The values of volume per atom and density in this table are calculated, not measured. They come from PBE runs in VASP 6.6.1 for 9 crystals of space group P-3m1. The mean atomic mass is not a calculated result. It follows from the formula.

| crystal | volume per atom (Å³) | mean atomic mass (u) | density (g/cm³) |
|---|---|---|---|
| Tl3ICl2 | 38.01 | 135 | 5.9 |
| Ta3Bi2I3 | 30.18 | 168 | 9.2 |
| ScAl2Sb2As | 21.65 | 70 | 5.3 |
| GaP | 19.93 | 50 | 4.2 |
| NaOs2 | 16.67 | 134 | 13.4 |
| MgGa2O2 | 14.49 | 39 | 4.5 |
| Ga2GeO2 | 13.95 | 49 | 5.8 |
| Al3Ni2 | 13.89 | 40 | 4.7 |
| Ti2C5 | 9.40 | 22 | 3.9 |

Sorting by mean atomic mass roughly sorts by density in the same direction. The match is not exact. GaP has a higher mean atomic mass than Al3Ni2, at 50 u against 40 u. Yet its density is lower, at 4.2 g/cm³ against 4.7 g/cm³. More room per atom explains why GaP is less dense than Al3Ni2. The volume per atom is 19.93 Å³ for GaP and 13.89 Å³ for Al3Ni2. This difference outweighs the heavier atoms of GaP. Density depends on nothing but these two quantities. Tl3ICl2 and NaOs2 have nearly the same mean atomic mass, at 135 u and 134 u. Their density differs clearly, at 5.9 g/cm³ and 13.4 g/cm³. The highest density here is 13.4 g/cm³, for NaOs2. The lowest is 3.9 g/cm³, for Ti2C5.